# Calculated effective electron mass, band gap and effective hole mass of crystals that contain tin

The table lists the effective electron mass, band gap and effective hole mass of 10 crystals that contain tin. All values were calculated with PW91 in SIESTA. The crystal structures were relaxed beforehand with PBEsol.

| crystal | electron mass (mₑ) | band gap (eV) | hole mass (mₑ) |
|---|---|---|---|
| Si3GeSn2 (I-4m2) | 0.1 | 0.32 | 0.1 |
| SnO2 (rutile) | 0.2 | 0.69 | 1.4 |
| SiGe2SnO8 (Imm2) | 0.2 | 1.56 | 1.4 |
| SiSnC2 (P3m1) | 0.3 | 0.73 | 0.4 |
| HfSnO4 (I4_1md) | 0.3 | 2.13 | 1.8 |
| Si4SnC5 (R3m) | 0.4 | 1.04 | 0.6 |
| Sr2HfSnO6 (P4/m) | 0.5 | 3.39 | 1.1 |
| Sr2TiSnO6 (P4/m) | 0.5 | 2.53 | 1.1 |
| SnSiO4 (C222_1) | 0.6 | 3.01 | 3.5 |
| Zr3SnO8 (R-3) | 0.8 | 3.28 | 3.5 |

The largest band gap in the table is that of Sr2HfSnO6. The smallest is that of Si3GeSn2. A larger band gap usually means a larger effective electron mass in this table. The link is a tendency, not an exact one. An exception appears with SiGe2SnO8 and SiSnC2. Of the two, SiGe2SnO8 has the larger band gap: 1.56 eV versus 0.73 eV. Its effective electron mass, however, is smaller: 0.2 mₑ versus 0.3 mₑ. Among the crystals that contain oxygen, 7 in all, the mean band gap is 2.37 eV. Among the remaining ones it is 0.70 eV.